## Crystals of space group P4mm that contain copper: mean nearest-neighbour distance, formation energy and density of states near the Fermi level

Using VASP with PBEsol, we calculated the mean nearest-neighbour distance, formation energy and density of states near the Fermi level for 8 crystals of space group P4mm that contain copper. The table shows what came out.

| crystal | mean nearest-neighbour distance (Å) | formation energy (eV/atom) | DOS within 0.2 eV of the Fermi level (states/eV per atom) |
|---|---|---|---|
| Al3Ni2Cu3 | 2.46 | −0.2268 | 0.40 |
| Cu4BiAs | 2.52 | 0.0940 | 0.33 |
| Ga4NiCu4Ir | 2.54 | −0.1168 | 0.43 |
| FeCu2MoSb2 | 2.59 | 0.3514 | 1.09 |
| Ti2CuAg | 2.66 | −0.0949 | 0.58 |
| AlNiCuMo | 2.51 | −0.1790 | 0.51 |
| Cu4AsP | 2.36 | −0.0182 | 0.32 |
| FeCu2WSb2 | 2.58 | 0.3603 | 0.74 |

- As a rule of thumb for this table, the mean nearest-neighbour distance is larger in crystals whose density of states near the Fermi level is higher.
- Al3Ni2Cu3 and Cu4BiAs go against this. Although Al3Ni2Cu3 has the higher density of states near the Fermi level of the two, 0.40 states/eV per atom against 0.33 states/eV per atom, its mean nearest-neighbour distance is smaller, 2.46 Å against 2.52 Å.
- Ti2CuAg has the largest mean nearest-neighbour distance here, 2.66 Å, while Cu4AsP has the smallest mean nearest-neighbour distance, 2.36 Å.